We calculate the maximum zone-centre phonon frequency without LO shift, elastic constant C33 and elastic constant C12 of 14 crystals of space group R3m with PET-OMAD-S, using UPET, and collect the values in the table below. Calculations of this kind do not show whether all of these crystals can be made, and some of them exist only on paper.

| crystal | max. phonon at Γ, no LO shift (cm⁻¹) | C33 (GPa) | C12 (GPa) |
|---|---|---|---|
| Cd5Te4Se | 182.52 | 68.52 | 31.5 |
| In5Sb4As | 204.18 | 80.21 | 27.6 |
| Zn2Hg3Te3Se2 | 212.55 | 84.32 | 32.8 |
| Cd2AsCl | 221.69 | 27.89 | 46.5 |
| Ge3Pb | 245.58 | 85.50 | 34.2 |
| InCdSbS | 271.73 | 83.87 | 31.3 |
| AlGa3Bi4 | 276.57 | 70.70 | 28.7 |
| In4AsP3 | 323.69 | 116.27 | 42.2 |
| Al5SbAs4 | 369.79 | 124.64 | 39.7 |
| Mg3Cd2Se2S3 | 376.20 | 81.52 | 47.0 |
| In5As2P2N | 498.84 | 126.99 | 45.5 |
| Ge2Pb5C3 | 525.75 | 102.05 | 39.5 |
| Zr2Hf2N3 | 588.59 | 351.74 | 119.5 |
| TaVMoC2 | 681.89 | 418.32 | 137.8 |

On the whole, the elastic constant C33 rises with the maximum zone-centre phonon frequency without LO shift, with some exceptions. AlGa3Bi4 and Zn2Hg3Te3Se2 go against this tendency: AlGa3Bi4 has the higher maximum zone-centre phonon frequency without LO shift (276.57 cm⁻¹ against 212.55 cm⁻¹), yet its elastic constant C33 is lower (70.70 GPa against 84.32 GPa). TaVMoC2 has the highest maximum zone-centre phonon frequency without LO shift in the table, 681.89 cm⁻¹, and Cd5Te4Se has the lowest, 182.52 cm⁻¹.